What follows are the calculated volume per atom and band gap of 9 crystals that contain silicon. The method was PBEsol, and the program was VASP. The calculations did not produce the mean atomic mass. It follows from the formula of each crystal.

| crystal | structure | mean atomic mass (u) | volume per atom (Å³) | band gap (eV) |
|---|---|---|---|---|
| Zn4Si2GeSnO12 | R3 | 35.1 | 9.9 | 2.6 |
| Si2Se3S | C2 | 54.2 | 24.5 | 2.3 |
| Ti2PdIrSi4 | Pm | 63.3 | 14.2 | 0.0 |
| PdPt2IrSi4 | Pm | 100.1 | 14.6 | 0.0 |
| Ag4SiGeS6 | P1 | 60.4 | 20.9 | 0.7 |
| ZnCuAgSiSe4 | I-4 | 72.6 | 22.2 | 0.3 |
| Ti2Ni2SiSn | Pmn2_1 | 60.0 | 14.5 | 0.0 |
| Ta6AlSiC4 | P-6m2 | 99.1 | 12.9 | 0.0 |
| MgHgSi2O6 | R3 | 37.7 | 9.9 | 2.1 |

There is a clear tendency here. The band gap is usually smaller when the mean atomic mass is higher. Compare ZnCuAgSiSe4 with Ti2Ni2SiSn. The mean atomic mass is 72.6 u for ZnCuAgSiSe4 and 60.0 u for Ti2Ni2SiSn. The band gap is 0.3 eV for ZnCuAgSiSe4 and 0.0 eV for Ti2Ni2SiSn. So ZnCuAgSiSe4 has the higher mean atomic mass but the larger band gap. Band gaps from PBEsol typically fall short of measured values. Calculations like these cannot tell whether every one of these crystals can actually be made. Some of them exist only on paper.